Crystals that contain sulfur: formation energies

We calculated the formation energies of 15 crystals that contain sulfur. The method was PBE, and the program was GPAW. The mean atomic mass is not a calculated result. It follows directly from the chemical formula.

| crystal | structure | mean atomic mass (u) | formation energy (eV/atom) |
|---|---|---|---|
| Hg4Te3S | P-43m | 152.2 | -0.177 |
| Sn2Pb6Se7S | Imm2 | 129.1 | -0.522 |
| Zn4Te2SeS | P4/mmm | 78.5 | -0.245 |
| ScAgTeS | P1 | 78.1 | -0.888 |
| InCuSeS | R3m | 72.3 | -0.419 |
| Cs2Zn3SN2 | P6/mmm | 65.3 | -0.109 |
| GeSeS | I2_12_12_1 | 61.2 | -0.292 |
| SrS | rock salt | 59.8 | -2.164 |
| Mo4SeS7 | R3m | 57.3 | -0.632 |
| Zn6TeS5 | P3m1 | 56.7 | -0.719 |
| Y2NiSnS6 | P-6m2 | 54.8 | -1.080 |
| HfV2MoS8 | Cmmm | 52.7 | -0.823 |
| W3SO12 | Pmmm | 48.5 | -1.555 |
| MgZnCdS2O | Cmc2_1 | 47.0 | -1.187 |
| Na2LiS3 | Amm2 | 24.8 | -0.833 |

Sorting by formation energy roughly sorts the crystals by mean atomic mass as well. Where the formation energy is higher, the mean atomic mass is usually higher. An example against the trend is Na2LiS3. Its formation energy of -0.833 eV/atom exceeds the -2.164 eV/atom of SrS. Its mean atomic mass of 24.8 u is nonetheless lower than that of SrS, which is 59.8 u. Of all crystals listed, Cs2Zn3SN2 has the highest formation energy (-0.109 eV/atom). SrS has the lowest formation energy (-2.164 eV/atom). These calculations say nothing about whether all the crystals can be made. A few of them exist only on paper.